Listed below are the lattice parameter c and mean nearest-neighbour distance of 9 crystals of space group Pnnm, as calculated using PBE and the CP2K code.

| crystal | c (Å) | mean nearest-neighbour distance (Å) |
|---|---|---|
| CaCl2 | 4.2322 | 2.77 |
| CoAs2 | 3.1212 | 2.36 |
| MoSb2 | 3.2907 | 2.75 |
| CuSe2 | 3.8220 | 2.46 |
| AuSe2 | 3.9408 | 2.48 |
| Co2C | 2.8803 | 1.90 |
| MgB2C2 | 2.7805 | 1.73 |
| NiAs2 | 3.5989 | 2.37 |
| CoSb2 | 3.4329 | 2.58 |

For most of the crystals, a larger lattice parameter c goes together with a larger mean nearest-neighbour distance. Not all crystals follow this pattern. The lattice parameter c is larger for CuSe2 (3.8220 Å) than for MoSb2 (3.2907 Å), whereas the mean nearest-neighbour distance of CuSe2 (2.46 Å) is smaller than that of MoSb2 (2.75 Å). The 3 crystals that contain cobalt have a mean lattice parameter c of 3.1448 Å, compared with 3.6109 Å for the remainder.